# Computed formation energy and band gap for crystals that contain arsenic

I calculated the formation energy and band gap of 10 crystals that contain arsenic with HSE06 in VASP 6.6.1 and list the results in the table below. Note on the mass column: these values follow from the formulas and were not computed.

```
crystal               formation energy (eV/atom)  mean atomic mass (u)  band gap (eV)
YAsO3 (R3m)                                −2.55                  42.4           5.58
NaMg4As2P (P4/mmm)                         −0.66                  37.6           1.38
Al4HgAs4Se (R3m)                           −0.58                  68.7           1.93
ZnGa4As4S (R3m)                            −0.55                  67.6           1.49
GaInAsP (Ima2)                             −0.38                  72.6           1.09
AlAs (NiAs type)                           −0.33                  51.0           0.00
ZnSiAsP (I2_12_12_1)                       −0.33                  49.8           1.87
BeGeAs2 (I-42d)                            −0.27                  57.9           1.32
Bi2SbAs5Te6 (Pm)                           −0.01                 120.0           0.00
Sb3As5Te6 (Pm)                              0.01                 107.5           0.00
```

Crystals with a higher formation energy tend to have a smaller band gap. Compare ZnSiAsP and NaMg4As2P. The formation energy of ZnSiAsP is higher (−0.33 eV/atom against −0.66 eV/atom), but its band gap is larger (1.87 eV against 1.38 eV), contrary to the tendency. The formation energy ranges from −2.55 eV/atom for YAsO3 to 0.01 eV/atom for Sb3As5Te6.